For 18 point defects in crystals that contain aluminium, maximum shift of a host atom, outward shift of the neighbours and defect formation energy were calculated with SevenNet-l3i5 in SevenNet 0.13.0 and are given in the table.

```
crystal      crystal structure                                                                        defect  max. shift of a host atom (Å)  mean outward shift of neighbours (Å)  defect formation energy (eV)
AlGa2In3N6                  Cm                             Ga-on-In antisite (site 1 of 3), cell of 36 atoms                           0.16                                  −0.2                          −1.3
AlCu3                    Fm-3m                            Al-on-Cu antisite (next to 8 Cu), cell of 32 atoms                           0.05                                   0.0                          −0.6
TiAlIrRu                  Cmm2  Ir-on-Ru antisite, +3.6% biaxial strain in the (110) plane, cell of 32 atoms                           0.03                                   0.0                          −0.4
AlGa3AsP3                  R3m                                            P-on-As antisite, cell of 32 atoms                           0.10                                  −0.1                          −0.2
AlGa4As4P                  R3m                              P-on-As antisite (site 4 of 4), cell of 30 atoms                           0.09                                  −0.1                          −0.1
Al5GaP6                     Cm                             Ga-on-Al antisite (site 3 of 5), cell of 48 atoms                           0.02                                   0.0                           0.4
Al9Co7                   Pm-3m                                    Co vacancy (site 2 of 3), cell of 31 atoms                           0.07                                   0.0                           1.1
AlW2N                 P6_3/mmc                                            W-on-Al antisite, cell of 32 atoms                           0.23                                   0.0                           1.4
Al5InSb3As3               P3m1                             Al-on-Sb antisite (site 1 of 3), cell of 36 atoms                           0.08                                  −0.1                           1.6
TiAlCo4                  F-43m                                           Co-on-Al antisite, cell of 24 atoms                           0.17                                   0.0                           1.8
Sc2AlN3                  P-3m1                                           Al-on-Sc antisite, cell of 24 atoms                           0.08                                  −0.1                           2.0
AlGa2PN2                    Cm                                     N vacancy (site 4 of 4), cell of 23 atoms                           0.37                                   0.0                           2.0
Al2NiCuPt                 P3m1                                                  Pt vacancy, cell of 29 atoms                           0.24                                  −0.1                           2.1
Al2SbAs                  P-4m2                                                  As vacancy, cell of 31 atoms                           0.54                                  −0.5                           3.1
AlHO2                   Pmn2_1                                     O vacancy (site 2 of 2), cell of 31 atoms                           1.12                                  −1.1                           4.5
GaAlN2                      Cm                                    Ga vacancy (site 1 of 3), cell of 23 atoms                           0.22                                   0.2                           7.2
LaAlO3                    R-3c                                                  La vacancy, cell of 39 atoms                           0.17                                   0.1                          11.7
TaNbAl2O8                 Pnc2                                                  Ta vacancy, cell of 47 atoms                           0.24                                   0.2                          17.4
```

- Where the defect formation energy was higher, the maximum shift of a host atom was mostly larger too.
- Against this tendency, the La vacancy in LaAlO3 had a higher defect formation energy than the N vacancy in AlGa2PN2 (11.7 eV and 2.0 eV) but a smaller maximum shift of a host atom (0.17 Å and 0.37 Å).
- The maximum shift of a host atom ranged from 0.02 Å for the Ga-on-Al antisite in Al5GaP6 to 1.12 Å for the O vacancy in AlHO2.

The energies listed are for neutral defects, where atoms were exchanged with the pure elements.